Lattice parameter a, Young's modulus and lattice parameter b for crystals of space group P1 that contain sulfur

Calculations with Stillinger-Weber in LAMMPS supplied the lattice parameter a, Young's modulus and lattice parameter b shown here for 13 crystals of space group P1 that contain sulfur.

| crystal | a (Å) | Young's modulus (GPa) | b (Å) |
|---|---|---|---|
| Zn4Te2SeS | 8.28 | 86.76 | 8.2790 |
| Zn4Cd8Te4Se5S3 | 8.16 | 74.60 | 8.4726 |
| Zn4Cd8Te4SeS7 | 8.07 | 79.80 | 8.3563 |
| Zn3Cd8HgSe10S2 | 8.01 | 79.73 | 8.3771 |
| Zn4TeSe2S | 7.76 | 88.62 | 7.7640 |
| Hg4Te2SeS | 7.62 | 44.61 | 7.6206 |
| Hg4TeSeS2 | 7.43 | 52.35 | 8.5673 |
| Cd4TeSeS2 | 7.39 | 78.30 | 7.4086 |
| Zn4Cd6TeSe3S6 | 7.11 | 88.36 | 8.2313 |
| Zn3Hg3Se2S4 | 7.00 | 76.20 | 6.9951 |
| Zn2CdSe2S | 6.99 | 86.26 | 6.9951 |
| Zn4TeSeS2 | 6.94 | 92.77 | 8.0300 |
| Zn3CdHg2S6 | 6.50 | 67.38 | 6.8926 |

Lattice parameter a and lattice parameter b tend to rise together here: where the lattice parameter a is larger, the lattice parameter b is usually larger too. Zn4Te2SeS and Hg4TeSeS2 run against this tendency: Zn4Te2SeS has the larger lattice parameter a of the two (8.28 Å against 7.43 Å), yet its lattice parameter b is smaller (8.2790 Å against 8.5673 Å). Also against the trend: Hg4Te2SeS has a larger lattice parameter a than Zn4Cd6TeSe3S6 (7.62 Å vs. 7.11 Å) but a smaller lattice parameter b (7.6206 Å vs. 8.2313 Å). Values of lattice parameter a range from 6.50 Å for Zn3CdHg2S6 up to 8.28 Å for Zn4Te2SeS.